We calculated mean nearest-neighbour distance and density for 9 crystals that contain silicon. The method was CHGNet 0.3.0. The program was the chgnet package. The results are listed below. Unlike the other columns, the mean atomic mass needs no calculation. It is fixed by the formula.

| crystal | structure | mean atomic mass (u) | mean nearest-neighbour distance (Å) | density (g/cm³) |
|---|---|---|---|---|
| ZrHfPdPtSi2 | Pmc2_1 | 104.56 | 2.58 | 10.5 |
| HfSiO4 | I4_1/a | 45.10 | 1.74 | 7.6 |
| Fe2SiSn | P-6m2 | 64.62 | 2.41 | 7.1 |
| CoSi | CsCl type | 43.51 | 2.38 | 6.9 |
| SiGe3O8 | C2/m | 31.16 | 1.84 | 5.6 |
| Si3Ge4Sn | R3m | 61.69 | 2.46 | 4.3 |
| NaSi2N3 | Cmc2_1 | 20.20 | 1.84 | 3.1 |
| Si6Sn | R3m | 41.03 | 2.41 | 3.0 |
| HfSi3O8 | P3 | 32.56 | 1.65 | 2.9 |

The mean nearest-neighbour distance ranges from 1.65 Å for HfSi3O8 to 2.58 Å for ZrHfPdPtSi2. A higher mean atomic mass tends to go with a larger mean nearest-neighbour distance. HfSiO4 and Si6Sn are one exception to this. The mean atomic mass of HfSiO4 is higher (45.10 u against 41.03 u). Its mean nearest-neighbour distance is smaller (1.74 Å against 2.41 Å). A further case runs against the tendency. For HfSi3O8, the mean atomic mass is 32.56 u, and for NaSi2N3 it is 20.20 u. The mean nearest-neighbour distance of HfSi3O8 is smaller, at 1.65 Å compared to 1.84 Å for NaSi2N3.